**Point defects in crystals that contain sodium, change in volume per atom and distance to the site's neighbours**

Calculated change in volume per atom and distance to the site's neighbours for 14 point defects in crystals that contain sodium (SevenNet-l3i5, SevenNet 0.13.0).

| crystal | crystal structure | defect | change in volume (%) | mean distance to neighbours (Å) |
|---|---|---|---|---|
| NaBi | P4/mmm | 12.5% Ge | −1.5 | 3.385 |
| NaPt2 | cubic Laves | Sr-doped, cell of 24 atoms | 1.5 | 3.235 |
| NaCa2TlI6 | Amm2 | Se-doped, cell of 30 atoms | 0.0 | 2.915 |
| NaFeAs | P4/nmm | Hf-doped, cell of 24 atoms | 1.5 | 2.794 |
| Na3ClO | Pm-3m | 25% P | 15.8 | 2.602 |
| NaCrSe2 | R-3m | 25% Pt | 1.1 | 2.566 |
| Na2PtH6 | Fm-3m | Li-doped, cell of 36 atoms | −3.6 | 2.463 |
| NaMgBO3 | C2/c | Li-doped, cell of 36 atoms | −0.9 | 2.453 |
| Na3AuS2 | R-3c | 12.5% As | 2.7 | 2.439 |
| NaLi2PS4 | I-4 | As-doped, cell of 32 atoms | 0.1 | 2.386 |
| NaLiN2O6 | R-3 | Zn-doped, cell of 40 atoms | −1.4 | 2.140 |
| Ba2NaTa3O9 | P-3m1 | N-doped, cell of 30 atoms | 0.2 | 1.958 |
| Na2WO4 | spinel | Mo-doped, cell of 28 atoms | −0.2 | 1.805 |
| Na3CuO2 | R-3c | Co-doped, cell of 24 atoms | 1.2 | 1.777 |

In this table the change in volume per atom and the distance to the site's neighbours show no clear relation. The largest change in volume per atom in the table is that of Na3ClO with 25% P (15.8 %), the smallest that of Li-doped Na2PtH6 (−3.6 %).